# Crystals of space group Pmma and their Poisson's ratio and linear thermal expansion coefficient at 300 K

For 6 crystals of space group Pmma, the Poisson's ratio and linear thermal expansion coefficient at 300 K were calculated with r2SCAN. The program used was VASP. The table below shows the results.

| crystal | Poisson's ratio | linear thermal expansion at 300 K (×10⁻⁶/K) |
|---|---|---|
| OsRe | 0.253 | 5.0 |
| PtW | 0.288 | 6.2 |
| NbPt | 0.304 | 8.1 |
| TaPt | 0.327 | 7.8 |
| ScTi | 0.300 | 7.4 |
| SiGe | 0.206 | 4.2 |

- Crystals with a larger linear thermal expansion coefficient at 300 K mostly have a higher Poisson's ratio as well. This is a tendency, not a strict rule.
- Compare NbPt and TaPt. NbPt has the larger linear thermal expansion coefficient at 300 K, 8.1 ×10⁻⁶/K against 7.8 ×10⁻⁶/K. Its Poisson's ratio, however, is lower: 0.304 against 0.327.
- Of all crystals in the table, NbPt has the largest linear thermal expansion coefficient at 300 K and SiGe the smallest.
- Split the table in two groups. The 3 crystals that contain platinum have a mean linear thermal expansion coefficient at 300 K of 7.4 ×10⁻⁶/K, and all others have a mean of 5.5 ×10⁻⁶/K.